The table below lists the mean nearest-neighbour distance and band gap of 11 crystals that contain nitrogen, as calculated with WC in GPAW. No calculation is involved in the mean atomic mass, which is determined by the formula.

| crystal | mean nearest-neighbour distance (Å) | band gap (eV) | mean atomic mass (u) |
|---|---|---|---|
| BNO4 (I-4) | 1.3935 | 6.524 | 15 |
| NaCNO (R3m) | 1.5110 | 4.534 | 16 |
| Al5InN6 (P2/m) | 2.0416 | 3.339 | 28 |
| InAlN2 (R-3m) | 2.1415 | 1.930 | 42 |
| Al2GaInN4 (P-42m) | 1.9493 | 1.837 | 37 |
| Li4NCl (R-3m) | 2.0883 | 1.669 | 13 |
| YIn2N3 (P-3m1) | 2.3553 | 0.946 | 60 |
| InBN2 (R3m) | 1.6993 | 0.840 | 38 |
| MgSnN2 (P3m1) | 2.0434 | 0.000 | 43 |
| SnN (rock salt) | 2.4165 | 0.000 | 66 |
| Ga3AsN2 (Imm2) | 2.0592 | 0.000 | 52 |

An inverse relation between band gap and mean atomic mass is observed: a larger band gap mostly goes with a lower mean atomic mass. Compare Al5InN6 and Li4NCl: the band gap is larger for Al5InN6 (3.339 eV against 1.669 eV), whereas the mean atomic mass of Al5InN6 is higher (28 u against 13 u). This does not follow the tendency.